## Data set of films that contain bismuth with work function and mean nearest-neighbour distance

With PBEsol in the unnamed code, the work function and mean nearest-neighbour distance were calculated for 17 films that contain bismuth. The table collects the results.

<table>
<tr><th>crystal</th><th>crystal structure</th><th>film</th><th>work function (eV)</th><th>mean nearest-neighbour distance (Å)</th></tr>
<tr><td>ThBiSe(001)</td><td>P4/nmm</td><td>8.7 Å</td><td>3.284</td><td>3.11</td></tr>
<tr><td>BaAgBi(11-20)</td><td>P6_3/mmc</td><td>7.4 Å</td><td>3.639</td><td>3.00</td></tr>
<tr><td>Ba2Ag2BiP(11-20)</td><td>P-6m2</td><td>7.1 Å</td><td>3.661</td><td>2.82</td></tr>
<tr><td>CaMnBi2(100)</td><td>P4/nmm</td><td>6.8 Å</td><td>3.684</td><td>2.91</td></tr>
<tr><td>Na3Bi(0001)</td><td>P6_3/mmc</td><td>14.0 Å</td><td>3.758</td><td>3.25</td></tr>
<tr><td>InSnBi(100)</td><td>I4mm</td><td>5.4 Å</td><td>3.836</td><td>3.16</td></tr>
<tr><td>Hf4BiAsP2(11-20)</td><td>P-6m2</td><td>9.3 Å</td><td>4.033</td><td>2.55</td></tr>
<tr><td>AgPtBi2(10-10)</td><td>P-3m1</td><td>11.5 Å</td><td>4.131</td><td>2.78</td></tr>
<tr><td>InBi(010)</td><td>Immm</td><td>15.5 Å</td><td>4.142</td><td>3.05</td></tr>
<tr><td>Ga5Bi3Sb2(110)</td><td>–</td><td>11 Å, Sb at the surface</td><td>4.344</td><td>2.69</td></tr>
<tr><td>Ti3Pd2Bi(101)</td><td>–</td><td>12 Å, Bi at the surface</td><td>4.357</td><td>2.70</td></tr>
<tr><td>InAu3BiSb(010)</td><td>P2_1/m</td><td>6.1 Å</td><td>4.443</td><td>2.72</td></tr>
<tr><td>Ni3Sn3Bi(010)</td><td>Cm</td><td>8.2 Å</td><td>4.487</td><td>2.56</td></tr>
<tr><td>Ga3Bi2P(100)</td><td>Imm2</td><td>6.4 Å</td><td>4.555</td><td>2.48</td></tr>
<tr><td>Li7La3In2Bi6(10-10)</td><td>–</td><td>12 Å, In at the surface</td><td>4.564</td><td>2.92</td></tr>
<tr><td>Ni4BiAs3(100)</td><td>Imm2</td><td>9.2 Å</td><td>4.708</td><td>2.34</td></tr>
<tr><td>BiFeO3(11-20)</td><td>R3c</td><td>8.2 Å</td><td>4.710</td><td>1.96</td></tr>
</table>

Across the table, a smaller mean nearest-neighbour distance is mostly found in crystals whose work function is larger. Against this tendency, Li7La3In2Bi6(10-10) has a larger work function than Hf4BiAsP2(11-20) (4.564 eV against 4.033 eV) but a larger mean nearest-neighbour distance (2.92 Å against 2.55 Å). Likewise, InBi(010) has a larger work function than Ba2Ag2BiP(11-20) (4.142 eV and 3.661 eV, respectively), while its mean nearest-neighbour distance is larger than that of Ba2Ag2BiP(11-20) (3.05 Å against 2.82 Å).